Computed density of states near the Fermi level, bulk modulus and shear modulus for crystals that contain nitrogen

The table lists the density of states near the Fermi level, bulk modulus and shear modulus of 6 crystals that contain nitrogen. All values come from calculations with vdW-DF-cx in SIESTA 5.4.2.

```
crystal  structure  DOS within 0.2 eV of the Fermi level (states/eV per atom)  bulk modulus (GPa)  shear modulus (GPa)
Ga4SbN3      P-43m                                                      0.241                 107                 39.2
HfMoN2       P-6m2                                                      0.627                 307                132.9
HfN      rock salt                                                      0.297                 281                158.6
HfWN2        P-6m2                                                      0.303                 313                164.3
ScN      rock salt                                                      0.025                 206                165.4
TiN      rock salt                                                      0.407                 290                198.1
```

The density of states near the Fermi level and the bulk modulus mostly rise together: a higher density of states near the Fermi level usually comes with a higher bulk modulus. Ga4SbN3 runs against this trend. Its density of states near the Fermi level is higher than that of ScN (0.241 states/eV per atom against 0.025 states/eV per atom), yet its bulk modulus is lower (107 GPa against 206 GPa).

The table places HfMoN2 at the top in density of states near the Fermi level with 0.627 states/eV per atom and ScN at the bottom with 0.025 states/eV per atom. Among the crystals that contain hafnium, 3 in number, the density of states near the Fermi level averages 0.409 states/eV per atom. Among the rest it averages 0.224 states/eV per atom.